Crystals of space group I-42m that contain tin: elastic constant C11, shear modulus and elastic constant C12

Calculations with PET-OMAD-S in UPET provided the elastic constant C11, shear modulus and elastic constant C12 of the 13 crystals of space group I-42m that contain tin in the table.

| crystal | C11 (GPa) | shear modulus (GPa) | C12 (GPa) |
|---|---|---|---|
| Cu2ZnSnS4 | 97.58 | 28 | 66 |
| CaRu4Sn6 | 207.83 | 63 | 61 |
| ZnAg2SnS4 | 74.92 | 20 | 55 |
| Cu2ZnSnSe4 | 82.06 | 24 | 54 |
| MgAg2SnS4 | 69.65 | 18 | 50 |
| BeAg2SnSe4 | 66.27 | 17 | 50 |
| MgAg2SnSe4 | 59.14 | 14 | 45 |
| Li2ZnSnS4 | 63.00 | 18 | 43 |
| Ge4SnPb3 | 55.90 | 15 | 37 |
| Na2CdSnTe4 | 28.00 | 9 | 23 |
| K2HgSnTe4 | 35.31 | 9 | 15 |
| Rb2HgSnTe4 | 28.30 | 9 | 9 |
| Cs2HgSnTe4 | 28.78 | 9 | 8 |

- In general, the elastic constant C11 is higher where the shear modulus is higher.
- Compared with BeAg2SnSe4, Li2ZnSnS4 has a higher shear modulus (18 GPa against 17 GPa) and nevertheless a lower elastic constant C11 (63.00 GPa against 66.27 GPa).
- Grouping the table by whether the crystals contain tellurium gives a mean shear modulus of 9 GPa for those 4 crystals and 24 GPa for the others.